## Results for films with (11-20) faces that contain arsenic: surface energy and mean nearest-neighbour distance

We calculated surface energy and mean nearest-neighbour distance for 10 films with (11-20) faces that contain arsenic. The runs used SevenNet-0 in SevenNet 0.13.0. Results are in the table.

| crystal | crystal structure | film | surface energy (J/m²) | mean nearest-neighbour distance (Å) |
|---|---|---|---|---|
| LuZnCuAs2(11-20) | P3m1 | 4.0 Å | 0.7 | 2.5164 |
| Al5As3P2(11-20) | R3m | 6.0 Å | 0.7 | 2.3823 |
| Ga5SbAs4(11-20) | R3m | 6.2 Å | 0.5 | 2.4741 |
| AlInAs2(11-20) | R3m | 6.2 Å | 0.5 | 2.4995 |
| AlGa2SbAs2(11-20) | P3m1 | 6.2 Å | 0.5 | 2.4824 |
| Ga3SbAs2(11-20) | P3m1 | 6.2 Å | 0.4 | 2.4884 |
| AlGaSbAs(11-20) | R3m | 12.6 Å | 0.4 | 2.5094 |
| AlIn2Sb2As(11-20) | P3m1 | 6.6 Å | 0.4 | 2.6433 |
| In3SbAsP(11-20) | P3m1 | 6.5 Å | 0.4 | 2.6513 |
| In3Sb2As(11-20) | P-3m1 | 4.1 Å | 0.2 | 2.7765 |

Sorting by mean nearest-neighbour distance roughly reverses the order by surface energy. A larger mean nearest-neighbour distance mostly means a lower surface energy. LuZnCuAs2(11-20) and Ga3SbAs2(11-20) go against this. LuZnCuAs2(11-20) has the larger mean nearest-neighbour distance (2.5164 Å against 2.4884 Å), yet its surface energy is higher: 0.7 J/m² against 0.4 J/m². A similar mean nearest-neighbour distance does not mean a similar surface energy. LuZnCuAs2(11-20) and AlGaSbAs(11-20) show 2.5164 Å and 2.5094 Å, but 0.7 J/m² and 0.4 J/m². The mean nearest-neighbour distance of In3Sb2As(11-20) is the largest in the set (2.7765 Å). The mean nearest-neighbour distance of Al5As3P2(11-20) is the smallest (2.3823 Å).